**Band gaps for a set of crystals of space group Pnma**

For 7 crystals of space group Pnma, the table gives the band gaps as obtained from PBE calculations carried out with SIESTA. These calculations start from structures relaxed with PBEsol, not with the method used for the properties themselves. The mean atomic mass in the table is not a result of the calculations but follows directly from the chemical formula.

```json
[
  {"crystal": "LiCdPO4", "band gap (eV)": 3.43, "mean atomic mass (u)": 30.6},
  {"crystal": "TiSi", "band gap (eV)": 0.00, "mean atomic mass (u)": 38.0},
  {"crystal": "YCu", "band gap (eV)": 0.00, "mean atomic mass (u)": 76.2},
  {"crystal": "PdGe", "band gap (eV)": 0.00, "mean atomic mass (u)": 89.5},
  {"crystal": "LiHgPO4", "band gap (eV)": 1.89, "mean atomic mass (u)": 43.2},
  {"crystal": "Ta2PbO6", "band gap (eV)": 2.56, "mean atomic mass (u)": 73.9},
  {"crystal": "LiZnPO4", "band gap (eV)": 4.43, "mean atomic mass (u)": 23.9}
]
```

As a rule, though not always, a crystal with a higher mean atomic mass has a smaller band gap. An exception is found in Ta2PbO6 and TiSi, where the crystal with the higher mean atomic mass, Ta2PbO6 (73.9 u against 38.0 u), has the larger band gap, 2.56 eV against 0.00 eV.